Films with (11-20) faces, ionisation energy and minimum direct gap from calculation

Table contents: ionisation energy and minimum direct gap of 13 films with (11-20) faces, from PW91 calculations performed with SIESTA. The calculations used structures relaxed at the PBE level.

```
crystal            crystal structure                   film  ionisation energy (eV)  minimum direct gap (eV)
CaHCl(11-20)                P6_3/mmc                  3.8 Å                    5.46                    3.112
LiO(11-20)                  P6_3/mmc                  4.7 Å                    4.43                    1.827
Sc3Al2BN6(11-20)                   –  9 Å, B at the surface                    3.51                    1.187
GaInP2(11-20)                    R3m                  4.1 Å                    5.42                    2.089
Zn5SeS4(11-20)                   R3m                  3.9 Å                    6.22                    3.179
Al2PN(11-20)                    P3m1                 15.7 Å                    4.79                    0.526
Li2TaSbO6(11-20)                 R-3                  7.8 Å                    7.12                    1.971
ZnBeO2(11-20)                   P3m1                  5.9 Å                    6.19                    2.712
ScAlInN3(11-20)                 P3m1                  9.4 Å                    4.38                    0.395
AlInSbAs(11-20)                  R3m                  8.7 Å                    4.81                    1.095
Sn4PbTe2S3(11-20)                R3m                  6.5 Å                    4.37                    0.674
MgZn2SeS2(11-20)                P3m1                  7.9 Å                    6.03                    2.710
GaInN2(11-20)                    R3m                  6.8 Å                    5.28                    1.060
```

A higher ionisation energy is mostly accompanied by a larger minimum direct gap. Al2PN(11-20) deviates from this trend: its ionisation energy (4.79 eV) exceeds that of Sc3Al2BN6(11-20) (3.51 eV), yet its minimum direct gap (0.526 eV) is smaller than that of Sc3Al2BN6(11-20) (1.187 eV). Another exception concerns Li2TaSbO6(11-20) and CaHCl(11-20). Although Li2TaSbO6(11-20) has the higher ionisation energy of the two (7.12 eV against 5.46 eV), the minimum direct gap of Li2TaSbO6(11-20) is smaller (1.971 eV against 3.112 eV). The largest minimum direct gap is found for Zn5SeS4(11-20), the smallest minimum direct gap for ScAlInN3(11-20).